### Crystals of four elements: band gaps

The band gaps given here for 13 crystals of four elements are computed values. They come from MS2 calculations carried out with GPAW. The crystal structures were relaxed beforehand with LDA. The mean atomic mass is given for reference. It is obtained from the formula, not from the calculations.

```
crystal,band gap (eV),mean atomic mass (u)
Al3Ga5As5N3 (P3m1),0.000,53
RbGaCuAs2 (P-4m2),0.000,74
BaCuTeF (P4/nmm),0.843,87
Lu2ScGaSe6 (P-6m2),0.182,94
GaCuTeSe (I2_12_12_1),0.469,85
GeBiSbSe4 (I-4m2),0.000,103
KGaCuAs2 (P-4m2),0.000,64
AlCu2BSe4 (I-4),1.794,60
TaNbWC3 (I4mm),0.000,82
GeBiSbTe4 (I-4m2),0.000,131
NaTaSeS (P-6m2),0.696,79
NaCuAgF4 (Pc),1.629,39
Cs2GePbI6 (Pmc2_1),2.273,131
```

3 crystals in the table contain arsenic. Their mean band gap is 0.000 eV. The remaining crystals average 0.789 eV. Mean atomic mass and band gap show no clear relation in this table.